For 8 crystals of space group R3m, we calculated the shear modulus, elastic constant C44 and mean nearest-neighbour distance with PET-OMAD-S in UPET, and the results are listed in the table. One column is not a result of the calculations at all: the mean atomic mass is given by the formula.

```
crystal      mean atomic mass (u)  shear modulus (GPa)  C44 (GPa)  mean nearest-neighbour distance (Å)
Cd8Te3Se4S                    102                 13.5         12                                2.636
Zn4Te3Se                       90                 24.0         21                                2.556
Zn4CdSeS4                      58                 28.5         24                                2.355
Zn4HgTe2Se3                    95                 21.2         20                                2.510
Be2Pb2AsP3                     75                 32.6         26                                2.329
ZnHgAsBr                      105                 13.1          8                                2.526
Mg3Zn4HgS8                     49                 23.1         19                                2.355
InBSb2                         92                 22.6         25                                2.421
```

Compare mean atomic mass and shear modulus and you find that the higher the mean atomic mass, the lower the shear modulus, in most but not all cases. Be2Pb2AsP3 and Mg3Zn4HgS8 run against this: Be2Pb2AsP3 has the higher mean atomic mass (75 u against 49 u), yet its shear modulus is higher (32.6 GPa against 23.1 GPa).